For 8 point defects in crystals that contain oxygen, maximum gap near the Fermi level and maximum atomic spin moment were computed at the vdW-DF level using SIESTA 5.4.2 and are summarized in the table. The calculations used structures relaxed at the PBEsol level.

```
crystal    crystal structure                                                                defect  max. gap near the Fermi level (eV)  max. spin moment of an atom (μB)
NiWO4                   P2/c                                            Fe-doped, cell of 24 atoms                               0.459                              3.72
TiMnO3                   R-3                                   Ti-on-Mn antisite, cell of 40 atoms                               0.673                              4.30
MgZnO2                 I-42d  Mn-doped, +0.75% biaxial strain in the (001) plane, cell of 32 atoms                               0.913                              4.37
Mg2CdO3                 C2/m                                                               5.56% P                               1.052                              0.45
ZrHf2SnO8               Pmmm                            Hf vacancy (site 2 of 2), cell of 23 atoms                               1.845                              0.72
ZrO2                I4_1/amd                                             N-doped, cell of 30 atoms                               2.329                              0.79
HfTi3O8                   P2                                                               12.5% F                               2.763                              0.44
Mg3B2O6                 Pnnm                                            Cu-doped, cell of 44 atoms                               3.795                              0.56
```

Crystals with a larger maximum gap near the Fermi level tend to have a smaller maximum atomic spin moment. Mn-doped MgZnO2 deviates from this trend: its maximum gap near the Fermi level (0.913 eV) exceeds that of Fe-doped NiWO4 (0.459 eV), yet its maximum atomic spin moment (4.37 μB) is larger than that of Fe-doped NiWO4 (3.72 μB). The maximum gap near the Fermi level ranges from 0.459 eV for Fe-doped NiWO4 to 3.795 eV for Cu-doped Mg3B2O6.